Crystals that contain boron and their volume per atom and band gap

We calculated the volume per atom and band gap of 9 crystals that contain boron with r2SCAN in GPAW. The results are collected in the table below.

| crystal | structure | volume per atom (Å³) | band gap (eV) |
|---|---|---|---|
| Al3BP4 | P-43m | 18.17 | 1.324 |
| Al2BAsP2 | Imm2 | 18.13 | 1.282 |
| AlBP2 | P-4m2 | 15.91 | 0.962 |
| Cd3Ge3B2C2 | P-6m2 | 15.49 | 0.000 |
| B2AsP | P-4m2 | 12.66 | 1.296 |
| MoB | Cmcm | 10.31 | 0.000 |
| InBN2 | P-4m2 | 9.97 | 1.137 |
| Nb2MoB6 | R-3m | 9.08 | 0.000 |
| CrB4 | Pnnm | 7.30 | 0.000 |

The volume per atom and the band gap tend to rise together: a larger volume per atom usually goes with a larger band gap. Cd3Ge3B2C2 and InBN2 do not follow this tendency. Cd3Ge3B2C2 has the larger volume per atom (15.49 Å³ against 9.97 Å³), but its band gap is smaller (0.000 eV against 1.137 eV). If we take the 4 crystals that contain phosphorus, their average band gap is 1.216 eV. The remaining crystals average 0.227 eV.